We calculated the mean nearest-neighbour distance and formation energy of 11 crystals of space group P3m1 that contain tellurium with PET-OMat-S, running the calculations in UPET 0.3.1. The table gathers the results. Note the difference in origin: the mean atomic mass follows from the formula, not from the calculations.

```
crystal	mean atomic mass (u)	mean nearest-neighbour distance (Å)	formation energy (eV/atom)
Cu6Te2SeS3	68	2.338	-0.1163
Hg8Te3SeS4	137	2.655	-0.1164
MnZnTeSe	82	2.759	-0.2465
MnCdTe2	106	2.773	-0.2841
ZnPb2Te2S	128	2.797	-0.3171
PtTeSe	134	2.626	-0.4023
ZnCd2Te2S	96	2.664	-0.4355
ZnCd3Te2Se2	102	2.689	-0.5341
LiAlTe2	72	2.778	-0.5966
ScCuTe2	91	2.667	-0.7569
Mg8Te3SeS4	49	2.537	-1.1505
```

Start by finding the ends of the range. ZnPb2Te2S has the largest mean nearest-neighbour distance in the table, 2.797 Å, and Cu6Te2SeS3 has the smallest mean nearest-neighbour distance, 2.338 Å. Plotting mean nearest-neighbour distance against mean atomic mass for these crystals would give no clear trend.